For 8 crystals that contain cadmium I calculated the bulk modulus and minimum optical phonon frequency with PBE, running the calculations in VASP 6.6.1. The table lists the results.

```json
[
  {"crystal": "Cd4HgS5", "structure": "R3m", "bulk modulus (GPa)": 53, "min. optical phonon at Γ (cm⁻¹)": 22.83},
  {"crystal": "Mg4CdS5", "structure": "R3m", "bulk modulus (GPa)": 55, "min. optical phonon at Γ (cm⁻¹)": 37.14},
  {"crystal": "BeCdSi2P4", "structure": "I-4", "bulk modulus (GPa)": 83, "min. optical phonon at Γ (cm⁻¹)": 103.10},
  {"crystal": "Zn2Cd2TeSe3", "structure": "Pmm2", "bulk modulus (GPa)": 47, "min. optical phonon at Γ (cm⁻¹)": 37.78},
  {"crystal": "Mg5Cd", "structure": "C2/m", "bulk modulus (GPa)": 39, "min. optical phonon at Γ (cm⁻¹)": 59.32},
  {"crystal": "ZnCd3S4", "structure": "P-43m", "bulk modulus (GPa)": 57, "min. optical phonon at Γ (cm⁻¹)": 51.02},
  {"crystal": "Y2ZrCdO6", "structure": "P2_1/c", "bulk modulus (GPa)": 99, "min. optical phonon at Γ (cm⁻¹)": 19.04},
  {"crystal": "Be2Cd2TeSe3", "structure": "Pmm2", "bulk modulus (GPa)": 54, "min. optical phonon at Γ (cm⁻¹)": 42.49}
]
```

Of all the crystals here, Y2ZrCdO6 has the highest bulk modulus (99 GPa) and Mg5Cd the lowest bulk modulus (39 GPa). The minimum optical phonon frequency and the bulk modulus appear unrelated in this set of crystals.